# Point defects in crystals that contain phosphorus and their calculated distance to the site's neighbours and change in volume per atom

All distance to the site's neighbours and change in volume per atom values for the 12 point defects in crystals that contain phosphorus below were calculated in the unnamed code at the PBEsol level.

```
crystal     crystal structure                      defect  mean distance to neighbours (Å)  change in volume (%)
In3AgP2Se2              P-4m2  Te-doped, cell of 32 atoms                            2.859                 2.878
CaP                     P-62m  Te-doped, cell of 36 atoms                            2.718                 1.959
AlGa4InP6                  R3  Cd-doped, cell of 24 atoms                            2.497                 1.466
Zn2Si2As3P                 C2  In-doped, cell of 48 atoms                            2.555                 1.300
SrRuP2O8                 C2/m  Si-doped, cell of 36 atoms                            1.629                 0.875
Ga3In4AsP6                 Cm  Ge-doped, cell of 28 atoms                            2.513                 0.850
TaNbP2                     Pc  Se-doped, cell of 32 atoms                            2.569                 0.603
Ga5As4P                  Imm2  Ge-doped, cell of 30 atoms                            2.412                 0.039
WP                    WC type   S-doped, cell of 36 atoms                            2.444                -0.044
Ga6P5N                     Cm  Zn-doped, cell of 36 atoms                            2.112                -0.327
In4CdP4S                  R3m  Ge-doped, cell of 40 atoms                            2.422                -0.463
RhP2                   P2_1/c  Ni-doped, cell of 36 atoms                            2.295                -0.561
```

In general, a larger distance to the site's neighbours goes along with a larger change in volume per atom in this set. This is not without exceptions. S-doped WP, whose distance to the site's neighbours of 2.444 Å is larger than that of Si-doped SrRuP2O8 (1.629 Å), has a change in volume per atom of -0.044 %, which is smaller than the 0.875 % of Si-doped SrRuP2O8. Among the entries, Te-doped In3AgP2Se2 has the largest change in volume per atom at 2.878 %, while Ni-doped RhP2 has the smallest, at -0.561 %.